The table below lists the outward shift of the neighbours, gap between filled and empty levels and defect formation energy of 15 point defects in crystals that contain sulfur, all calculated with PBEsol in GPAW 26.7.0.

| crystal | crystal structure | defect | mean outward shift of neighbours (Å) | gap between filled and empty levels (eV) | defect formation energy (eV) |
|---|---|---|---|---|---|
| Pb2SeS | R-3m | Pb vacancy, cell of 27 atoms | 0.12 | 0.0 | 2.264 |
| RuS2 | Pa-3 | S-on-Ru antisite, cell of 24 atoms | 0.13 | 0.0 | 6.264 |
| GeSeS | – | Se-on-Ge antisite, sheet, cell of 36 atoms | 0.07 | 0.0 | 1.022 |
| MnBiS2Cl | C2/m | S-on-Cl antisite, cell of 30 atoms | -0.13 | 0.0 | 0.935 |
| PdSeS | P2_12_12_1 | Se-on-S antisite, cell of 24 atoms | 0.04 | 0.0 | 0.103 |
| AlGa5Se3S3 | – | Ga vacancy (next to 1 Al, 2 S and 1 Se), sheet, cell of 35 atoms | -0.41 | 0.0 | 2.267 |
| Cu2ZnSnS4 | I-42m | Sn vacancy, cell of 31 atoms | -0.17 | 0.0 | 3.510 |
| Zn2HgSeS2 | P3m1 | Zn-on-Hg antisite (next to 1 S and 3 Se), cell of 36 atoms | -0.18 | 0.2 | -1.254 |
| Ge2TeS | Cm | Te-on-S antisite (site 1 of 2), cell of 32 atoms | 0.20 | 0.3 | 0.562 |
| Sn3Se4S2 | – | Se-on-Sn antisite (next to 4 S and 2 Se), sheet, cell of 27 atoms | -0.04 | 1.0 | 1.857 |
| Na2S | antifluorite | S vacancy, cell of 47 atoms | 0.04 | 1.0 | 4.016 |
| Zn3CdS4 | P3m1 | Cd-on-Zn antisite (site 1 of 3), cell of 32 atoms | 0.13 | 1.5 | 0.463 |
| Ga2TeS2 | I4_1md | Te-on-S antisite, cell of 30 atoms | 0.04 | 1.6 | 0.948 |
| Al2PbS4 | Cccm | S vacancy (site 2 of 2), cell of 27 atoms | -0.15 | 1.7 | 3.294 |
| Zn2SeS | R3m | Se vacancy, cell of 27 atoms | -0.31 | 2.1 | 3.111 |

For these crystals, the outward shift of the neighbours and the defect formation energy seem to vary independently of each other. The outward shift of the neighbours spans from -0.41 Å for the Ga vacancy in AlGa5Se3S3 to 0.20 Å for the Te-on-S antisite in Ge2TeS.

All defects are neutral, and their energies refer to atoms exchanged with the pure elements.